**Table of distance to the site's neighbours and change in volume per atom for point defects in crystals that contain gallium**

For 11 point defects in crystals that contain gallium, the distance to the site's neighbours and change in volume per atom were calculated with PBE in GPAW and are given in the table.

| crystal | crystal structure | defect | mean distance to neighbours (Å) | change in volume (%) |
|---|---|---|---|---|
| YGa2 | P6/mmm | 6.25% Sn | 2.58 | 1.5 |
| Al2GaInSb2As2 | Pm | Pb-doped, +1.2% biaxial strain in the (001) plane, cell of 32 atoms | 2.89 | 0.8 |
| Ti2GaC | P6_3/mmc | 25% Pb | 3.08 | 3.5 |
| Ga2SbAs | P-4m2 | S-doped, cell of 32 atoms | 2.54 | -1.0 |
| GaInSbAs | R3m | 25% Sn | 2.73 | 2.9 |
| GaAu | Pnma | 25% Si | 2.77 | -0.9 |
| Ga2CS | P3m1 | Si-doped, +2% biaxial strain in the (0001) plane, cell of 36 atoms | 1.95 | 0.1 |
| AlGa3SbAs3 | P3m1 | Sn-doped, cell of 32 atoms | 2.69 | 1.9 |
| GaAgSe2 | I-42d | 25% Pb | 2.82 | 5.8 |
| BaGaGeH | Cm | 25% La, +4.5% biaxial strain in the (11-20) plane | 2.39 | -1.3 |
| AlGa | R-3m | In-doped, cell of 32 atoms | 3.01 | 2.0 |

The largest change in volume per atom in the table belongs to GaAgSe2 with 25% Pb (5.8 %), the smallest to BaGaGeH with 25% La (-1.3 %). Distance to the site's neighbours and change in volume per atom tend to rise together in this table. Pb-doped Al2GaInSb2As2 goes against this: its distance to the site's neighbours is larger than that of GaInSbAs with 25% Sn (2.89 Å against 2.73 Å), yet its change in volume per atom is smaller (0.8 % against 2.9 %). GaInSbAs with 25% Sn and GaAu with 25% Si have nearly the same distance to the site's neighbours (2.73 Å and 2.77 Å) but clearly different change in volume per atom (2.9 % and -0.9 %).